Maximum atomic spin moment and formation energy for a set of crystals of space group R-3c

We calculated maximum atomic spin moment and formation energy for 7 crystals of space group R-3c. The method was PBE+U, and the program was VASP. The mean atomic mass is not a result of the calculations. It follows from the formula.

```
crystal    max. spin moment of an atom (μB)  mean atomic mass (u)  formation energy (eV/atom)
Sr3LaCoO6                               0.0                  50.6                       -2.85
Ca3ScNiO6                               1.4                  29.1                       -2.93
Sr3ScNiO6                               1.5                  42.0                       -2.86
Ba3ScNiO6                               1.5                  55.6                       -2.79
BaHfCo2O6                               3.0                  53.0                       -2.42
Sr3MnCoO6                               4.2                  43.0                       -2.49
Sr3MnIrO6                               4.5                  55.1                       -2.48
```

Of all entries, BaHfCo2O6 has the highest formation energy (-2.42 eV/atom). Ca3ScNiO6 has the lowest (-2.93 eV/atom). Where the formation energy is higher, the maximum atomic spin moment is usually larger too. Sr3LaCoO6 and Ca3ScNiO6 go against the tendency. The formation energy is higher for Sr3LaCoO6, at -2.85 eV/atom against -2.93 eV/atom. Its maximum atomic spin moment is still smaller, at 0.0 μB against 1.4 μB. Each step down the group in Ca3ScNiO6 -2.93 eV/atom, Sr3ScNiO6 -2.86 eV/atom, Ba3ScNiO6 -2.79 eV/atom brings a rise in the formation energy. For the 3 crystals that contain nickel, the mean formation energy is -2.86 eV/atom. For the rest it is -2.56 eV/atom.